Below, 6 point defects in crystals that contain calcium are compared by their change in volume per atom, distance to the site's neighbours and substitution energy, each calculated with SevenNet-l3i5+D3(BJ) as implemented in SevenNet 0.13.0.

<table>
<tr><th>crystal</th><th>crystal structure</th><th>defect</th><th>change in volume (%)</th><th>mean distance to neighbours (Å)</th><th>substitution energy (eV)</th></tr>
<tr><td>CaCl2</td><td>R-3m</td><td>S-doped, cell of 48 atoms</td><td>-5.0</td><td>2.6676</td><td>2.6</td></tr>
<tr><td>CaHF</td><td>half-Heusler</td><td>Y-doped, cell of 24 atoms</td><td>0.3</td><td>2.2775</td><td>0.1</td></tr>
<tr><td>CaP</td><td>P-62m</td><td>Sn-doped, cell of 36 atoms</td><td>2.2</td><td>2.4492</td><td>1.6</td></tr>
<tr><td>Ca3PbO</td><td>Pm-3m</td><td>P-doped, cell of 35 atoms</td><td>3.4</td><td>2.6438</td><td>4.8</td></tr>
<tr><td>Ca3GeO</td><td>Pm-3m</td><td>P-doped, cell of 40 atoms</td><td>4.9</td><td>2.5646</td><td>6.2</td></tr>
<tr><td>Ca3BN3</td><td>P4/mmm</td><td>Si-doped, cell of 28 atoms</td><td>6.5</td><td>1.8666</td><td>4.8</td></tr>
</table>

There is a general trend for the change in volume per atom to be larger where the substitution energy is higher. Not every crystal follows this pattern. Compare S-doped CaCl2 and Y-doped CaHF, whose substitution energy values are 2.6 eV and 0.1 eV, respectively. Although the substitution energy of S-doped CaCl2 is higher, its change in volume per atom (-5.0 %) is smaller than that of Y-doped CaHF (0.3 %). The highest substitution energy in the table belongs to P-doped Ca3GeO (6.2 eV), and the lowest to Y-doped CaHF (0.1 eV). Here the defects carry no charge, and their energies assume that atoms are exchanged with the pure elements.